For 10 crystals that contain oxygen, the Young's modulus, density, volume per atom and elastic constant C13 were calculated with HSE06, using VASP. The values are collected below.

```
crystal	Young's modulus (GPa)	density (g/cm³)	volume per atom (Å³)	C13 (GPa)
Ba2HfTiO6 (P4mm)	254.3	7.279	13.62	87.0
Ba2TiSnO6 (P4mm)	240.0	6.626	13.46	87.8
GaBiSO6 (P312)	201.9	6.710	11.19	97.9
GaBiSeO6 (P312)	190.6	6.986	11.98	96.2
GaWBiO6 (P312)	172.0	8.104	12.72	101.0
Ga2CuAgO4 (P-6m2)	145.4	6.731	11.56	87.3
Y2O3 (P-3m1)	134.5	5.584	13.43	99.2
ZnO (wurtzite)	126.4	5.614	12.04	104.7
YBiO3 (P-3m1)	99.7	8.007	14.35	102.0
Bi2O3 (P-3m1)	78.5	10.176	15.21	100.3
```

In most cases a crystal whose elastic constant C13 is higher than another's has a Young's modulus that is lower. This does not hold for GaBiSO6 against Ga2CuAgO4. With 97.9 GPa its elastic constant C13 is higher than the 87.3 GPa of Ga2CuAgO4, but its Young's modulus is higher: 201.9 GPa compared with 145.4 GPa. The Young's modulus ranges from 78.5 GPa for Bi2O3 up to 254.3 GPa for Ba2HfTiO6. With an elastic constant C13 of 101.0 GPa for GaWBiO6 and 100.3 GPa for Bi2O3, the two are close in elastic constant C13. Their Young's moduli, 172.0 GPa and 78.5 GPa, are not.